# Crystals that contain bromine and their maximum zone-centre phonon frequency without LO shift and minimum direct gap

So what's in the table: 9 crystals that contain bromine, with maximum zone-centre phonon frequency without LO shift and minimum direct gap for each, worked out using LDA in VASP 6.6.1.

\begin{tabular}{lrrr}
\hline
crystal & structure & max. phonon at Γ, no LO shift (cm⁻¹) & minimum direct gap (eV) \\
\hline
RbBr & CsCl type & 88.8 & 4.27 \\
RbKIBr & R3m & 130.4 & 3.66 \\
CsPbBr2Cl & P4/mmm & 153.4 & 1.19 \\
RbPbIBrCl & Pmmm & 165.4 & 0.96 \\
KPbIBrCl & Pmmm & 169.2 & 0.93 \\
CuSbBr4 & P2/m & 194.9 & 0.80 \\
MgSn2Br6 & P-31m & 220.1 & 1.78 \\
Mg4GeBr4 & P-43m & 274.1 & 0.61 \\
Cs2Nb2I3Br3 & Amm2 & 293.6 & 0.83 \\
\hline
\end{tabular}

The largest minimum direct gap in the table belongs to RbBr, at 4.27 eV, and the smallest to Mg4GeBr4, at 0.61 eV. Crystals with a higher maximum zone-centre phonon frequency without LO shift mostly have a smaller minimum direct gap.

One exception is MgSn2Br6 against RbPbIBrCl: MgSn2Br6 has the higher maximum zone-centre phonon frequency without LO shift (220.1 cm⁻¹ versus 165.4 cm⁻¹), but its minimum direct gap is larger, 1.78 eV versus 0.96 eV. Take the 3 crystals that contain rubidium: mean minimum direct gap 2.96 eV. The others: mean minimum direct gap 1.02 eV.